### Maximum shift of a host atom, outward shift of the neighbours and defect formation energy for a set of point defects in crystals that contain arsenic

Listed: maximum shift of a host atom, outward shift of the neighbours and defect formation energy of 14 point defects in crystals that contain arsenic, computed with PBEsol in VASP.

```
crystal	crystal structure	defect	max. shift of a host atom (Å)	mean outward shift of neighbours (Å)	defect formation energy (eV)
GaAl3As4	Cm	Al vacancy (site 3 of 3), cell of 31 atoms	0.28	-0.254	3.9
Mg2AsH	P4/mmm	As vacancy, cell of 31 atoms	0.10	0.018	2.9
GaInAs2	R3m	In vacancy, cell of 27 atoms	0.52	-0.430	2.8
GaIn3As2P2	Pmm2	As vacancy (next to 4 In), cell of 31 atoms	0.53	-0.261	2.2
GaIn5As2P4	Cm	P vacancy (site 2 of 4), cell of 23 atoms	0.50	-0.188	2.1
In2AsP	I-42d	In-on-As antisite, cell of 32 atoms	0.14	0.135	2.0
LiCoAs	P4/nmm	As-on-Li antisite, cell of 24 atoms	0.13	0.039	1.7
NiIrAs	P4/nmm	As-on-Ir antisite, cell of 24 atoms	0.28	0.029	1.6
Ga2Rh5As	Pbam	Rh vacancy (next to 2 As, 4 Ga and 8 Rh), cell of 31 atoms	0.10	-0.030	1.3
Ga2In3Sb2As3	R3m	In-on-Sb antisite (next to 4 In), cell of 30 atoms	0.15	-0.041	1.0
Al4Sb3As	Cm	Sb-on-As antisite, cell of 32 atoms	0.16	0.151	0.5
In4SbAs2P	Pmm2	Sb-on-P antisite, cell of 32 atoms	0.20	0.196	0.4
Ga2SbAs	R3m	Sb-on-As antisite, cell of 28 atoms	0.15	0.137	0.3
AlGaAsP	Pmm2	As-on-P antisite, cell of 32 atoms	0.07	0.066	0.2
```

The Sb-on-P antisite in In4SbAs2P has the largest outward shift of the neighbours in the table, at 0.196 Å. The In vacancy in GaInAs2 has the smallest, at -0.430 Å. A larger outward shift of the neighbours mostly goes with a lower defect formation energy here. The trend is not followed by the In-on-As antisite in In2AsP and the In-on-Sb antisite in Ga2In3Sb2As3. The outward shift of the neighbours of the In-on-As antisite in In2AsP is larger (0.135 Å, against -0.041 Å for the In-on-Sb antisite in Ga2In3Sb2As3), while the defect formation energy of the In-on-As antisite in In2AsP, at 2.0 eV, is higher than the 1.0 eV of the In-on-Sb antisite in Ga2In3Sb2As3. A close match in outward shift of the neighbours is found for the In-on-As antisite in In2AsP and the Sb-on-As antisite in Ga2SbAs, at 0.135 Å and 0.137 Å. In defect formation energy they are clearly apart, at 2.0 eV and 0.3 eV.

The defects carry no charge. Atoms are exchanged with the pure elements in the energies given.